**Table of volume per atom, band gap and density for crystals that contain selenium**

Table lists 10 crystals that contain selenium with volume per atom, band gap and density, calculated with r2SCAN+D3(BJ) in VASP. Mean atomic mass: taken from the formula, not computed.

| crystal | structure | volume per atom (Å³) | band gap (eV) | mean atomic mass (u) | density (g/cm³) |
|---|---|---|---|---|---|
| Al7GaTe3Se3S2 | Pm | 26.3 | 1.34 | 58.9 | 3.7 |
| Se3Cl2 | P2_1/c | 26.2 | 1.83 | 61.6 | 3.9 |
| GaIn3Se3S | Cm | 27.5 | 0.95 | 85.4 | 5.2 |
| Sn2TeSe3 | P3m1 | 26.9 | 0.00 | 100.3 | 6.2 |
| Mo4Se7S | R3m | 20.1 | 0.97 | 80.7 | 6.7 |
| Ta3MoSeS7 | P3m1 | 19.4 | 0.00 | 78.5 | 6.7 |
| CdSe | NiAs type | 22.9 | 0.59 | 95.7 | 6.9 |
| NbWTe2Se2 | P3m1 | 23.8 | 0.00 | 115.0 | 8.0 |
| Pt4TeSe4S3 | Cm | 20.8 | 0.00 | 110.0 | 8.8 |
| Ta2W2TeSe7 | Cm | 21.9 | 0.00 | 117.5 | 8.9 |

Mean band gap: 0.27 eV for the 5 crystals that contain tellurium, 0.87 eV for the others. In most rows a larger band gap goes with a lower mean atomic mass. CdSe vs Ta3MoSeS7: the band gap of CdSe is larger (0.59 eV vs 0.00 eV), its mean atomic mass higher (95.7 u vs 78.5 u). Contrary to the trend.